The distance to the site's neighbours and change in volume per atom shown in the table for 8 point defects in crystals that contain hafnium are not measured but computed, using PET-MAD-S 1.6 as implemented in UPET.

\begin{tabular}{lrrrr}
\hline
crystal & crystal structure & defect & mean distance to neighbours (Å) & change in volume (\%) \\
\hline
HfGe2SnO8 & I-4 & 6.25\% F & 1.966 & 1.36 \\
HfTaC2 & R-3m & 14.3\% W & 2.229 & -0.68 \\
HfC & rock salt & Ti-doped, cell of 32 atoms & 2.268 & -1.04 \\
Hf5Al2C3 & R-3m & 20\% Ta & 2.269 & -2.08 \\
HfTaNbC3 & I4mm & 6.67\% B & 2.280 & 0.58 \\
Hf2Ni2Si3 & Cmcm & As-doped, cell of 28 atoms & 2.394 & 0.72 \\
HfSi2 & Cmcm & 25\% Ge & 2.711 & 2.33 \\
HfTiSi2Ge2 & F222 & 16.7\% W & 2.730 & -1.70 \\
\hline
\end{tabular}

Knowing the change in volume per atom of a crystal in this table tells us little about its distance to the site's neighbours, since the two are not related in any evident way. The distance to the site's neighbours ranges from 1.966 Å for HfGe2SnO8 with 6.25% F up to 2.730 Å for HfTiSi2Ge2 with 16.7% W, so these two crystals mark the smallest and the largest distance to the site's neighbours in the table.